# Band gap, electron affinity, mean nearest-neighbour distance and ionisation energy of films with (100) faces that contain oxygen: calculated values

Listed below are 8 films with (100) faces that contain oxygen together with their band gap, electron affinity, mean nearest-neighbour distance and ionisation energy. These quantities were computed with PBEsol, and the calculations were run in VASP.

```
crystal         crystal structure                     film  band gap (eV)  electron affinity (eV)  mean nearest-neighbour distance (Å)  ionisation energy (eV)
Mg4ZnO5(100)                 C2/m                   17.2 Å           0.23                    4.06                               2.0256                     4.3
HfVO4(100)                   Cmmm                    6.5 Å           0.32                    5.78                               1.8724                     6.1
Mg2SiSnO6(100)                  –  10 Å, Sn at the surface           2.32                    4.11                               1.8629                     6.4
BSbO4(100)                    I-4                    7.2 Å           2.59                    3.94                               1.5261                     6.5
Ga2O3(100)                   C2/m                   17.9 Å           2.20                    4.87                               1.8667                     7.1
Al3GaO6(100)                    –  12 Å, Ga at the surface           3.71                    3.49                               1.7975                     7.2
ZrTiO4(100)                 I-4m2                    3.9 Å           3.60                    3.61                               1.8981                     7.2
HfGeO4(100)                  Cmmm                   13.1 Å           1.21                    6.70                               1.9045                     7.9
```

Among the crystals in the table, Mg4ZnO5(100) has the largest mean nearest-neighbour distance, at 2.0256 Å, and BSbO4(100) has the smallest mean nearest-neighbour distance, at 1.5261 Å. As a rule, though with some deviations, the crystals whose band gap is larger are those whose mean nearest-neighbour distance is smaller. ZrTiO4(100) and Mg2SiSnO6(100) do not follow the tendency. The band gap is 3.60 eV for ZrTiO4(100) and 2.32 eV for Mg2SiSnO6(100), so larger for ZrTiO4(100), while the mean nearest-neighbour distance of ZrTiO4(100) (1.8981 Å) is larger than that of Mg2SiSnO6(100) (1.8629 Å).